The table below lists the maximum gap near the Fermi level and substitution energy of 9 point defects in crystals that contain tin, which we calculate with rev-vdW-DF2 in Quantum ESPRESSO 7.5.

| crystal | crystal structure | defect | max. gap near the Fermi level (eV) | substitution energy (eV) |
|---|---|---|---|---|
| HfSnS4 | P-3m1 | Bi-doped, cell of 24 atoms | 0.79 | 4.99 |
| ZnSnS2 | R-3m | N-doped, cell of 32 atoms | 0.33 | 1.49 |
| PtSnS4 | P3m1 | Bi-doped, cell of 24 atoms | 0.29 | 1.10 |
| GeSnTeS | R3m | Bi-doped, cell of 28 atoms | 0.32 | 0.50 |
| SnPbTe2 | Amm2 | Al-doped, cell of 24 atoms | 0.34 | 0.44 |
| SnSe2 | CdI2 type | Pd-doped, cell of 27 atoms | 0.38 | 0.18 |
| Ge2SnTe2Se | P3m1 | S-doped, cell of 24 atoms | 0.33 | -0.07 |
| SnBiSbTe4 | R3m | Pb-doped, cell of 28 atoms | 0.21 | -0.08 |
| Ge4SnTe4S | R3m | Se-doped, cell of 30 atoms | 0.60 | -0.25 |

Bi-doped HfSnS4 has the highest substitution energy in the table, 4.99 eV, and Se-doped Ge4SnTe4S has the lowest, -0.25 eV. The table shows no clear relation between the substitution energy and the maximum gap near the Fermi level. The 5 crystals that contain tellurium have a mean substitution energy of 0.11 eV, the others a mean of 1.94 eV. Defect energies refer to neutral defects, with atoms exchanged with the pure elements.